The table lists the degree of spin polarisation near the Fermi level and maximum atomic spin moment of 19 crystals that contain nickel. All values were calculated with PW91 in GPAW. All calculations start from structures that had been relaxed with PBE.

```
crystal     structure  degree of spin polarisation (%)  max. spin moment of an atom (μB)
ZrNi5           F-43m                               22                             0.266
Ni2AuIr          Pmmm                                1                             0.302
NiCu2Pt          P3m1                               53                             0.508
NiAg2Pt          P3m1                               60                             0.704
CdNiS2            R3m                               33                             0.784
InCoNi       P6_3/mmc                               48                             0.788
LiNiO2           R-3m                              100                             0.797
AlCoNiCu        F-43m                               61                             0.880
AlCoNiIr        F-43m                               58                             1.301
CoNi2Pd         P-6m2                               71                             1.836
CoNiPd           P3m1                               72                             1.869
Co2NiPdPt2       C2/m                               60                             1.926
FeNi           P4/mmm                               41                             2.612
Fe2NiPt          P3m1                               64                             2.756
FeCo3Ni3Pt       P4mm                               65                             2.756
Fe4Co3Ni       P4/mmm                               72                             2.760
MnFeNiCu         Pmmm                               12                             2.955
MnFe2Ni3         P2/m                               25                             3.092
MnFeNiPd         Pmmm                               53                             3.361
```

MnFeNiPd has the largest maximum atomic spin moment in the table, at 3.361 μB. ZrNi5 has the smallest, at 0.266 μB. Knowing the maximum atomic spin moment of a crystal in this table says little about its degree of spin polarisation near the Fermi level.